We calculated the effective electron mass, effective hole mass and band gap of 8 crystals that contain scandium. The method was rev-vdW-DF2, and the program was CP2K. Before these calculations, all structures had been relaxed with PBE. The mean atomic mass is derived from the formula of each crystal. It is not an output of the calculations.

| crystal | structure | electron mass (mₑ) | mean atomic mass (u) | hole mass (mₑ) | band gap (eV) |
|---|---|---|---|---|---|
| Sc2Si2O7 | C2/m | 2.0 | 23.5 | 3.26 | 4.28 |
| Sc3AlGa2B2N8 | C2 | 2.9 | 27.2 | 1.24 | 2.40 |
| ScBN2 | Pna2_1 | 1.0 | 20.9 | 1.05 | 1.78 |
| Y4Sc2AlInN8 | P1 | 0.4 | 43.7 | 0.75 | 0.96 |
| ScAl2InN4 | R-3m | 0.5 | 33.7 | 0.68 | 1.47 |
| Sc3Al4InN8 | R-3m | 0.4 | 29.4 | 0.49 | 1.41 |
| YSc3Al4N8 | R-3m | 0.4 | 27.7 | 0.47 | 0.71 |
| Sc4InN5 | Immm | 0.3 | 36.5 | 0.46 | 0.59 |

In this table, effective electron mass and band gap mostly rise together. A few crystals may depart from this. Sc3AlGa2B2N8 and Sc2Si2O7 run against this trend. Sc3AlGa2B2N8 has the larger effective electron mass (2.9 mₑ against 2.0 mₑ). Yet its band gap is smaller, at 2.40 eV against 4.28 eV. The band gap of Sc2Si2O7 is the largest in this set, at 4.28 eV. At the other end, Sc4InN5 has a band gap of 0.59 eV. 4 crystals in the table contain indium. Their mean band gap is 1.11 eV. The remaining crystals average 2.29 eV.

The calculations do not establish that each crystal can be made. Some of the crystals exist only on paper.